Table of bulk modulus and volume per atom for crystals that contain carbon

This page lists the bulk modulus and volume per atom of 6 crystals that contain carbon. I calculated all values with PBE in VASP.

| crystal | structure | bulk modulus (GPa) | volume per atom (Å³) |
|---|---|---|---|
| Nb3CN2 | P-6m2 | 297 | 11.1 |
| SnC | rock salt | 134 | 13.8 |
| Zr5CN4 | I4/mmm | 244 | 12.3 |
| Hf4CN | Cmmm | 185 | 15.9 |
| Ta2Nb2CN3 | P4/mmm | 319 | 10.9 |
| Si7C | P-4m2 | 101 | 17.6 |

The largest volume per atom in the table belongs to Si7C (17.6 Å³), the smallest to Ta2Nb2CN3 (10.9 Å³). On the whole, volume per atom falls as bulk modulus rises in this table, with some exceptions. One exception is Hf4CN: its bulk modulus is higher than that of SnC (185 GPa against 134 GPa), yet its volume per atom is larger (15.9 Å³ against 13.8 Å³). PBE usually gives volumes slightly larger than measured, and so densities slightly too low.